# Crystals of two elements: volume per atom and density

We report the volume per atom and density of 9 crystals of two elements, calculated at the PBE level with VASP. The formula alone determines the mean atomic mass listed in the table.

```
crystal	structure	volume per atom (Å³)	density (g/cm³)	mean atomic mass (u)
Bi3S	P4/mmm	27.3	10.02	164.75
NbW2	I4/mmm	16.7	15.26	153.53
MoSb2	Pn-3m	34.0	5.53	113.16
TiTe2	fluorite	27.0	6.21	101.02
LiSm	P4/nmm	26.7	4.89	78.65
BeRh2	I4_1/amd	12.6	9.47	71.61
In3H2	P-3m1	18.9	6.09	69.30
Ge2N	P6/mmm	15.1	5.84	53.09
Mn3B4	F-43m	10.3	4.78	29.72
```

With 34.0 Å³, the volume per atom of MoSb2 is the largest in the set. At the other end, Mn3B4 has 10.3 Å³. Where the volume per atom is larger, the mean atomic mass is usually higher too. Compared with NbW2, TiTe2 has a larger volume per atom (27.0 Å³ versus 16.7 Å³) and yet a lower mean atomic mass (101.02 u versus 153.53 u). With a volume per atom of 27.3 Å³, Bi3S is close to TiTe2 (27.0 Å³). Their mean atomic masses, however, are 164.75 u and 101.02 u.